Here are 14 crystals that contain cobalt with their maximum atomic spin moment, orbital moment of the most magnetic element, mean nearest-neighbour distance and minimum optical phonon frequency, calculated with PBEsol using VASP.

```
crystal,structure,max. spin moment of an atom (μB),orbital moment of the most magnetic element (μB),mean nearest-neighbour distance (Å),min. optical phonon at Γ (cm⁻¹)
CoCuPdPt,Pmmm,1.965,0.113,2.5954,123
Co2PdPt,Pmmm,1.850,0.078,2.6151,96
Co2NiRh,Pmm2,1.759,0.072,2.4781,128
CoNi2,CdI2 type,1.667,0.070,2.4394,125
FeCoPdPt,Pmmm,2.984,0.066,2.6337,112
Ti2Al5Co,P4/mmm,0.803,0.048,2.6679,143
CaCoNiGe2,I-4m2,0.552,0.042,2.4792,121
CoPdPtRu,Pmmm,1.572,0.040,2.6488,129
Fe2CoGe,F-43m,2.620,0.034,2.4388,217
CoPt7,Fm-3m,2.071,0.029,2.7423,77
Mn2Al3Co,P4/mmm,2.247,0.029,2.5034,158
MnCoRhGe,F-43m,3.324,0.022,2.5324,205
MnCo2Ge,Heusler,2.996,0.016,2.4478,224
MnAlCo2,Heusler,2.604,0.015,2.4352,246
```

CoCuPdPt has the highest orbital moment of the most magnetic element in the table, at 0.113 μB, and MnAlCo2 the lowest, at 0.015 μB. Broadly speaking, a crystal with a higher orbital moment of the most magnetic element has a lower minimum optical phonon frequency, but the pattern is not strict. Co2NiRh doesn't follow this. Its orbital moment of the most magnetic element is higher than that of CoPt7 (0.072 μB against 0.029 μB), yet its minimum optical phonon frequency, 128 cm⁻¹, is higher than the 77 cm⁻¹ of CoPt7. Taking the 4 crystals that contain manganese, the mean orbital moment of the most magnetic element is 0.021 μB, against 0.059 μB for the rest.